Here are 6 crystals of space group P6_222 with their band gap and lattice parameter a. The values were calculated with LDA, using VASP. With LDA, calculated band gaps are usually smaller than measured ones.

```json
[
  {"crystal": "CrSi2", "band gap (eV)": 0.317, "a (Å)": 4.349},
  {"crystal": "MoSi2", "band gap (eV)": 0.000, "a (Å)": 4.561},
  {"crystal": "Mg2Ni", "band gap (eV)": 0.000, "a (Å)": 5.077},
  {"crystal": "MoSn2", "band gap (eV)": 0.169, "a (Å)": 5.147},
  {"crystal": "MoPb2", "band gap (eV)": 0.000, "a (Å)": 5.404},
  {"crystal": "SnO2", "band gap (eV)": 1.991, "a (Å)": 5.928}
]
```

The 3 crystals that contain molybdenum have a mean band gap of 0.056 eV, the others one of 0.769 eV. There is no clear pattern linking the lattice parameter a to the band gap in these data.